Crystals of space group R3c that contain oxygen: lattice parameter c and elastic constant C12

Below are 7 crystals of space group R3c that contain oxygen. For each, lattice parameter c and elastic constant C12 were computed with PBEsol in Quantum ESPRESSO 7.5.

| crystal | c (Å) | C12 (GPa) |
|---|---|---|
| ScInO3 | 14.397 | 154.74 |
| ZrZnO3 | 14.338 | 150.59 |
| HfZnO3 | 14.298 | 148.09 |
| LiBiO3 | 14.240 | 46.99 |
| LiNbO3 | 13.827 | 61.10 |
| LiTaO3 | 13.769 | 49.24 |
| NaNbO3 | 13.720 | 77.69 |

Where the lattice parameter c is larger, the elastic constant C12 is mostly higher too. LiBiO3 breaks the tendency. With 14.240 Å, its lattice parameter c is larger than the 13.720 Å of NaNbO3. Its elastic constant C12 of 46.99 GPa is lower than the 77.69 GPa of NaNbO3.

The elastic constant C12 ranges from 46.99 GPa for LiBiO3 to 154.74 GPa for ScInO3. Split the table. The 3 crystals that contain lithium average 52.44 GPa in elastic constant C12, the remaining ones 132.78 GPa.